Table of distance to the site's neighbours and change in volume per atom for point defects in crystals that contain selenium

Below are the distance to the site's neighbours and change in volume per atom for 19 point defects in crystals that contain selenium. I obtained every value from PET-OMat-S+D3(BJ) calculations run in UPET.

```json
[
  {"crystal": "In4Se3S", "crystal structure": "P3m1", "defect": "16.7% Bi", "mean distance to neighbours (Å)": 3.002, "change in volume (%)": 1.914},
  {"crystal": "ZrSnSe3S", "crystal structure": "P3m1", "defect": "8.33% Sb, +2.4% biaxial strain in the (0001) plane", "mean distance to neighbours (Å)": 2.987, "change in volume (%)": -1.446},
  {"crystal": "Ga2In2Se3S", "crystal structure": "P3m1", "defect": "25% Pb", "mean distance to neighbours (Å)": 2.940, "change in volume (%)": -0.941},
  {"crystal": "SnSeS", "crystal structure": "P2/m", "defect": "Te-doped, cell of 24 atoms", "mean distance to neighbours (Å)": 2.891, "change in volume (%)": 1.308},
  {"crystal": "GaInSe2", "crystal structure": "R3m", "defect": "14.3% Pb, +2% biaxial strain in the (0001) plane", "mean distance to neighbours (Å)": 2.855, "change in volume (%)": 1.311},
  {"crystal": "GaSe", "crystal structure": "P6_3/mmc", "defect": "25% Bi, −0.8% biaxial strain in the (0001) plane", "mean distance to neighbours (Å)": 2.853, "change in volume (%)": 4.863},
  {"crystal": "WSeS", "crystal structure": "P3m1", "defect": "8.33% Bi", "mean distance to neighbours (Å)": 2.851, "change in volume (%)": 1.486},
  {"crystal": "MgCd4Te4Se", "crystal structure": "Cm", "defect": "25% Sb", "mean distance to neighbours (Å)": 2.821, "change in volume (%)": -0.695},
  {"crystal": "Ga6In2Te3Se5", "crystal structure": "P3m1", "defect": "5.56% Sn", "mean distance to neighbours (Å)": 2.771, "change in volume (%)": 0.635},
  {"crystal": "W4Te2Se3S3", "crystal structure": "P3m1", "defect": "Sb-doped, cell of 36 atoms", "mean distance to neighbours (Å)": 2.760, "change in volume (%)": -0.295},
  {"crystal": "Sn4SeS7", "crystal structure": "Pm", "defect": "Sb-doped, cell of 24 atoms", "mean distance to neighbours (Å)": 2.655, "change in volume (%)": 0.132},
  {"crystal": "Mo4SeS7", "crystal structure": "P3m1", "defect": "Sb-doped, cell of 48 atoms", "mean distance to neighbours (Å)": 2.643, "change in volume (%)": 1.509},
  {"crystal": "Ga4TeSe3", "crystal structure": "P3m1", "defect": "Sb-doped, cell of 32 atoms", "mean distance to neighbours (Å)": 2.629, "change in volume (%)": -0.653},
  {"crystal": "WTeSe", "crystal structure": "P3m1", "defect": "Nb-doped, cell of 36 atoms", "mean distance to neighbours (Å)": 2.597, "change in volume (%)": 0.113},
  {"crystal": "W3MoSe8", "crystal structure": "Pmm2", "defect": "As-doped, cell of 24 atoms", "mean distance to neighbours (Å)": 2.565, "change in volume (%)": -0.253},
  {"crystal": "Cd2TeSe", "crystal structure": "P3m1", "defect": "As-doped, cell of 36 atoms", "mean distance to neighbours (Å)": 2.563, "change in volume (%)": -1.164},
  {"crystal": "Zn5CdSe3S3", "crystal structure": "P3m1", "defect": "Sb-doped, cell of 36 atoms", "mean distance to neighbours (Å)": 2.553, "change in volume (%)": 2.349},
  {"crystal": "MoSe2", "crystal structure": "P6_3/mmc", "defect": "Re-doped, cell of 24 atoms", "mean distance to neighbours (Å)": 2.519, "change in volume (%)": -0.157},
  {"crystal": "MoSeS", "crystal structure": "P-6m2", "defect": "12.5% P", "mean distance to neighbours (Å)": 2.450, "change in volume (%)": -0.785}
]
```

Among these results, MoSeS with 12.5% P has the smallest distance to the site's neighbours (2.450 Å) and In4Se3S with 16.7% Bi the largest distance to the site's neighbours (3.002 Å). In this table, the change in volume per atom and the distance to the site's neighbours show no clear connection. I split the table: the mean distance to the site's neighbours is 2.544 Å for the 4 crystals that contain molybdenum and 2.782 Å for the remaining ones.